Worked example: band gap on the k-point mesh and net spin moment per atom of crystals of four elements

Below you will find 14 crystals of four elements, together with their band gap on the k-point mesh and net spin moment per atom. These numbers were calculated using VASP 6.6.1 and PBE+U. Gaps under 0.1 eV are given as zero.

<table>
<tr><th>crystal</th><th>structure</th><th>gap on the k-point mesh (eV)</th><th>net moment per atom (μB)</th></tr>
<tr><td>SrMgFeF6</td><td>P-31c</td><td>3.7</td><td>0.44</td></tr>
<tr><td>SrCrFeO4</td><td>Cmc2_1</td><td>1.6</td><td>0.00</td></tr>
<tr><td>Ca4EuZn5Ge5</td><td>P3m1</td><td>0.0</td><td>0.48</td></tr>
<tr><td>Ca2FePO6</td><td>Cmc2_1</td><td>2.0</td><td>0.00</td></tr>
<tr><td>VCoAgF6</td><td>Cmm2</td><td>1.9</td><td>0.00</td></tr>
<tr><td>TiNiAgO4</td><td>Imma</td><td>0.0</td><td>0.14</td></tr>
<tr><td>Cs6MnFeO5</td><td>Cm</td><td>0.9</td><td>0.08</td></tr>
<tr><td>RbCrS2O6</td><td>P6_3mc</td><td>2.4</td><td>0.30</td></tr>
<tr><td>Mg2V2MnO8</td><td>C2/c</td><td>1.6</td><td>0.39</td></tr>
<tr><td>Ba4HfV3O12</td><td>Cmmm</td><td>0.1</td><td>0.15</td></tr>
<tr><td>VCuAg6F12</td><td>R-3</td><td>0.0</td><td>0.00</td></tr>
<tr><td>K4FeNi3F12</td><td>Cmmm</td><td>2.8</td><td>0.10</td></tr>
<tr><td>Na2MgCoF7</td><td>Imma</td><td>2.2</td><td>0.00</td></tr>
<tr><td>Ba3Co2Ge4O14</td><td>C2</td><td>1.1</td><td>0.00</td></tr>
</table>

For these crystals, the net spin moment per atom and the band gap on the k-point mesh do not appear to be related in any clear way. Among the crystals in the table, 3 contain cobalt. Their mean net spin moment per atom is 0.00 μB, whereas the mean for the others is 0.19 μB.